## Calculated Fermi velocity and density of states near the Fermi level of crystals that contain silver

For 7 crystals that contain silver, the Fermi velocity and density of states near the Fermi level were calculated with optB88-vdW, using SIESTA. The results are given in the table below. The crystal structures had been relaxed with PBE before these calculations were run.

```
crystal	structure	mean Fermi velocity (×10⁵ m/s)	DOS within 0.2 eV of the Fermi level (states/eV per atom)
Ag3Pt	P2/m	8.28	0.334
AlNiAg	I4mm	7.27	0.393
AgPt	R-3m	8.31	0.413
TiCo2Ag	P-6m2	3.13	0.859
Co2CuAg	P-6m2	3.03	1.063
CoAg	R-3m	3.22	1.122
AlCo2Ag	P-6m2	2.16	1.238
```

In most cases, a higher Fermi velocity goes together with a lower density of states near the Fermi level. One exception: AgPt has a higher Fermi velocity than Ag3Pt (8.31 ×10⁵ m/s against 8.28 ×10⁵ m/s), while the density of states near the Fermi level of AgPt is higher (0.413 states/eV per atom against 0.334 states/eV per atom). Splitting the table by whether the crystals contain cobalt gives 4 crystals with a mean density of states near the Fermi level of 1.071 states/eV per atom, and a mean of 0.380 states/eV per atom for the rest.